Using SIESTA with PBEsol, we obtained the mean nearest-neighbour distances of 10 crystals that contain arsenic, listed in the table below. No calculation was needed for the mean atomic mass, which follows from the formula. It remains open from these calculations whether all of the crystals can be made, since some exist only on paper.

```
crystal      structure  mean nearest-neighbour distance (Å)  mean atomic mass (u)
Li4GaIn2As        R-3m                                 2.74                    50
Al3SbAsP          P3m1                                 2.46                    51
AlGa2InAsP3         Pm                                 2.41                    56
Mg4PbAs2P2      P4/mmm                                 2.63                    57
Na3SbAs2Br2       Fmm2                                 2.81                    63
PdAsP               Cc                                 2.33                    71
Ga4As3            R-3m                                 2.63                    72
Al2BiAs            R3m                                 2.55                    84
GaIn2SbAs2        P3m1                                 2.59                    95
SbAsTe2S            Cm                                 2.71                    97
```

Sorting the crystals by mean atomic mass gives no recognizable pattern in the mean nearest-neighbour distance. The mean nearest-neighbour distance spans from 2.33 Å for PdAsP to 2.81 Å for Na3SbAs2Br2.